Computed outward shift of the neighbours, maximum shift of a host atom and defect formation energy of copper vacancies

The table lists the outward shift of the neighbours, maximum shift of a host atom and defect formation energy of 14 copper vacancies, calculated with PET-OMAD-S in UPET.

```
crystal      crystal structure                                       defect  mean outward shift of neighbours (Å)  max. shift of a host atom (Å)  defect formation energy (eV)
CdCu3S4                   P3m1   Cu vacancy (site 2 of 3), cell of 31 atoms                                 0.155                           0.26                           1.8
CuGeAs            half-Heusler                 Cu vacancy, cell of 23 atoms                                -0.153                           0.24                           0.1
Cu4IBr3                  P-43m                 Cu vacancy, cell of 31 atoms                                -0.047                           0.18                          -0.7
Al5Cu2AgIr2                 Cm  Cu vacancy (10-fold site), cell of 29 atoms                                -0.023                           0.18                           1.2
TlCu2Te2                I4/mmm                 Cu vacancy, cell of 24 atoms                                -0.055                           0.15                           0.5
CaCuO2                  P4/mmm                 Cu vacancy, cell of 31 atoms                                 0.101                           0.14                           1.3
GaCu6Sn                  P-6m2   Cu vacancy (site 2 of 2), cell of 23 atoms                                -0.017                           0.13                           0.5
Ga2Cu                   P4/mmm                 Cu vacancy, cell of 23 atoms                                -0.061                           0.12                           0.1
Al5Cu                    P-3m1                 Cu vacancy, cell of 47 atoms                                -0.041                           0.09                           0.7
Al4CuRu                 P4/mmm                 Cu vacancy, cell of 23 atoms                                -0.048                           0.07                           1.2
CuS2                      Pa-3                 Cu vacancy, cell of 23 atoms                                 0.045                           0.07                           0.5
TiAl2Cu                 P4/mmm                 Cu vacancy, cell of 31 atoms                                -0.024                           0.06                           0.5
Mg3CdCu8                 P-4m2   Cu vacancy (site 1 of 2), cell of 23 atoms                                -0.032                           0.05                           1.1
ZrCu5                    F-43m  Cu vacancy (16-fold site), cell of 23 atoms                                 0.005                           0.02                           1.6
```

The extremes of the outward shift of the neighbours were 0.155 Å for the Cu vacancy in CdCu3S4 and -0.153 Å for the Cu vacancy in CuGeAs. A higher defect formation energy was, as a rule, accompanied by a larger outward shift of the neighbours. One deviation concerned the Cu vacancy in Al4CuRu and the Cu vacancy in GaCu6Sn. Although the Cu vacancy in Al4CuRu had the higher defect formation energy, with 1.2 eV against 0.5 eV, its outward shift of the neighbours (-0.048 Å) was smaller than that of the Cu vacancy in GaCu6Sn (-0.017 Å).

The defects considered carried no charge, and their energies were given relative to the pure elements with which atoms were exchanged.